Survey of density of states near the Fermi level, volume per atom and Fermi velocity in elemental crystals

Calculations with PBE in ABINIT 10.8.3 gave the density of states near the Fermi level, volume per atom and Fermi velocity of the 9 elemental crystals shown below.

| crystal | structure | DOS within 0.2 eV of the Fermi level (states/eV per atom) | volume per atom (Å³) | mean Fermi velocity (×10⁵ m/s) |
|---|---|---|---|---|
| In | fcc | 0.44 | 27.5 | 14.4 |
| Se | Pm-3m | 0.50 | 22.6 | 16.0 |
| Fe | bcc | 0.96 | 11.4 | 3.9 |
| Ta | fcc | 1.23 | 18.8 | 5.5 |
| Cs | fcc | 1.24 | 116.8 | 5.5 |
| W | fcc | 1.29 | 16.5 | 4.7 |
| Rh | fcc | 1.36 | 14.1 | 5.9 |
| Fe | fcc | 1.46 | 10.5 | 3.8 |
| Ni | fcc | 1.69 | 10.9 | 2.8 |

The largest volume per atom in the table belongs to Cs (116.8 Å³), the smallest to Fe (fcc) (10.5 Å³). Where the volume per atom is larger, the Fermi velocity is mostly higher too. Cs and Se depart from this. Cs has the larger volume per atom (116.8 Å³ against 22.6 Å³), yet its Fermi velocity is lower (5.5 ×10⁵ m/s against 16.0 ×10⁵ m/s).